Calculated density, maximum zone-centre phonon frequency without LO shift and Young's modulus of crystals that contain copper

For 13 crystals that contain copper, we worked out the density, maximum zone-centre phonon frequency without LO shift and Young's modulus. The method was SevenNet-0, and the program was SevenNet. The table shows the values.

| crystal | density (g/cm³) | max. phonon at Γ, no LO shift (cm⁻¹) | Young's modulus (GPa) |
|---|---|---|---|
| Ca3CdCu2O6 (P2/m) | 4.884 | 757.41 | 122 |
| MgAl4CuO8 (F-43m) | 3.941 | 717.59 | 191 |
| GaCuO2 (P3m1) | 5.574 | 563.52 | 52 |
| MgCu3O4 (P3m1) | 4.909 | 521.71 | 51 |
| BaCuF3 (cubic perovskite) | 5.546 | 377.95 | 39 |
| Ti2Al5CoCuIr (Pm) | 6.352 | 368.01 | 81 |
| Na4CuAuP2 (C2/m) | 4.119 | 366.82 | 39 |
| InCu4Pd (F-43m) | 9.442 | 310.00 | 75 |
| InCu4Au (F-43m) | 10.872 | 295.34 | 64 |
| Fe2Co3Cu2Pt7 (P4mm) | 15.435 | 243.55 | 159 |
| InNiCuPd (Pmmm) | 9.792 | 214.89 | 88 |
| CoCuMo2 (P4/mmm) | 9.939 | 214.52 | 116 |
| MnCuTe2 (R-3m) | 7.117 | 170.10 | 65 |

Of all the crystals, Ca3CdCu2O6 has the highest maximum zone-centre phonon frequency without LO shift (757.41 cm⁻¹). MnCuTe2 has the lowest maximum zone-centre phonon frequency without LO shift (170.10 cm⁻¹). In most cases, a higher maximum zone-centre phonon frequency without LO shift goes with a lower density. There may be exceptions. An exception is GaCuO2. Its maximum zone-centre phonon frequency without LO shift is higher than that of Na4CuAuP2, at 563.52 cm⁻¹ against 366.82 cm⁻¹. Its density is higher, though, at 5.574 g/cm³ against 4.119 g/cm³. The 4 crystals that contain oxygen have a mean maximum zone-centre phonon frequency without LO shift of 640.06 cm⁻¹. For the rest, the mean is 284.58 cm⁻¹.